# The minimum direct gap, minimum optical phonon frequency and volume per atom of crystals that contain tungsten

In this table you will find 12 crystals that contain tungsten. I computed their minimum direct gap, minimum optical phonon frequency and volume per atom with r2SCAN, running the unnamed code. The mean atomic mass in the table is not a result of the calculations. It follows directly from the formula.

```
crystal   structure  minimum direct gap (eV)  mean atomic mass (u)  min. optical phonon at Γ (cm⁻¹)  volume per atom (Å³)
WSi3O8         Immm                      0.3                  33.0                              217                 8.696
SrW2O6         C2/m                      1.7                  61.3                              110                14.012
WMoO6          P4mm                      0.5                  47.0                             −225                14.039
Na2WO4         Cmcm                      5.3                  42.0                               30                14.984
ScInW2O8      P-3m1                      3.6                  54.6                               25                17.989
WSnO5          I4mm                      2.9                  54.6                             −166                18.491
WPb2O5         C2/m                      3.6                  84.8                               32                17.647
WMoO6          P4cc                      1.2                  47.0                             −188                13.554
WTeO6           R-3                      2.9                  50.9                              182                12.162
WO3          P4/nmm                      0.9                  58.0                             −172                13.939
WMoO6          Amm2                      1.9                  47.0                               83                14.099
WMoO6          P4/n                      1.2                  47.0                             −185                13.565
```

Here minimum optical phonon frequency and minimum direct gap do not follow each other in any obvious way.

Negative numbers in the frequency column are not physical frequencies below zero. They stand for imaginary frequencies, and these indicate that the structure is unstable in this form.